# Calculated maximum zone-centre phonon frequency without LO shift and mean nearest-neighbour distance for crystals that contain indium

This table holds the calculated maximum zone-centre phonon frequency without LO shift and mean nearest-neighbour distance of 15 crystals that contain indium. The calculations were done in UPET at the PET-OMat-S level.

| crystal | structure | max. phonon at Γ, no LO shift (cm⁻¹) | mean nearest-neighbour distance (Å) |
|---|---|---|---|
| Sc3Al3In2N8 | Pm | 714.4 | 1.9902 |
| Al5InAs2N4 | Cm | 676.5 | 2.0412 |
| GaIn3N4 | R3m | 620.3 | 2.0990 |
| YGaInN3 | Imm2 | 546.4 | 2.2332 |
| ThIn4C4 | I4/m | 526.9 | 2.3043 |
| ScInAsN | P3m1 | 447.8 | 2.3044 |
| In3Pt3BC | Amm2 | 672.6 | 2.3609 |
| Ga2In2SbAs3 | R3m | 238.6 | 2.5837 |
| InAgSe2 | I-42d | 191.9 | 2.6531 |
| GaIn2TlSb4 | Pm | 184.3 | 2.7961 |
| InRh | CsCl type | 163.6 | 2.8040 |
| InAg4Sn2Sb | I4/mmm | 119.9 | 2.9066 |
| GaInSb2 | C222 | 149.4 | 2.9489 |
| In4Ag3Au | P3m1 | 147.6 | 2.9490 |
| LiInAuSn | F-43m | 209.0 | 3.0142 |

The mean nearest-neighbour distance and the maximum zone-centre phonon frequency without LO shift tend to move in opposite directions: where the mean nearest-neighbour distance is larger, the maximum zone-centre phonon frequency without LO shift is usually lower. This does not hold for LiInAuSn and InRh. The mean nearest-neighbour distance of LiInAuSn is larger (3.0142 Å against 2.8040 Å), but its maximum zone-centre phonon frequency without LO shift of 209.0 cm⁻¹ is higher than the 163.6 cm⁻¹ of InRh.